# Work function and density of states near the Fermi level of films with (001) faces

The work function and density of states near the Fermi level in this table came from LDA calculations run in VASP 6.6.1, one for each of the 18 films with (001) faces. Before any of this, the crystal structures had been relaxed with PBE.

\begin{tabular}{lrrrr}
\hline
crystal & crystal structure & film & work function (eV) & DOS within 0.2 eV of the Fermi level (states/eV per atom) \\
\hline
Fe(001) & bcc & 5.7 Å & 4.350 & 1.673 \\
Ti3Al2Cu(001) & P2/m & 6.8 Å & 4.616 & 1.396 \\
Mo(001) & bcc & 9.5 Å & 4.171 & 0.956 \\
MnGe(001) & P2\_13 & 7.1 Å & 4.617 & 0.860 \\
WMo(001) & P2\_1/m & 15.6 Å & 4.464 & 0.644 \\
Al2Co(001) & P2/m & 19.0 Å & 4.609 & 0.591 \\
FeB(001) & Pnma & 4.0 Å & 5.106 & 0.536 \\
ZrSi2(001) & Cmcm & 5.5 Å & 4.524 & 0.527 \\
PdGe(001) & Pnma & 6.3 Å & 4.655 & 0.520 \\
NbPS(001) & Immm & 6.0 Å & 5.330 & 0.504 \\
Al5Cd(001) & P2/m & 21.6 Å & 4.221 & 0.442 \\
Na3HgPb2(001) & – & 8 Å, Pb at the surface & 3.621 & 0.405 \\
YO(001) & rock salt & 14.5 Å & 3.201 & 0.379 \\
YB12(001) & Fm-3m & 3.7 Å & 6.020 & 0.378 \\
ZrTi2N3(001) & Immm & 9.3 Å & 3.751 & 0.372 \\
Pd2SiGe(001) & P2\_1/m & 18.9 Å & 4.740 & 0.367 \\
NiB(001) & Cmcm & 4.5 Å & 5.524 & 0.349 \\
Mg2Zn(001) & – & 10 Å, Mg at the surface & 4.009 & 0.347 \\
\hline
\end{tabular}

- The highest density of states near the Fermi level in the table belonged to Fe(001) (1.673 states/eV per atom), and the lowest density of states near the Fermi level belonged to Mg2Zn(001) (0.347 states/eV per atom).
- Between work function and density of states near the Fermi level we found no clear relation in this table.
- Ti3Al2Cu(001) had a work function of 4.616 eV and PdGe(001) one of 4.655 eV, nearly equal, yet the density of states near the Fermi level of Ti3Al2Cu(001) was 1.396 states/eV per atom and that of PdGe(001) was 0.520 states/eV per atom.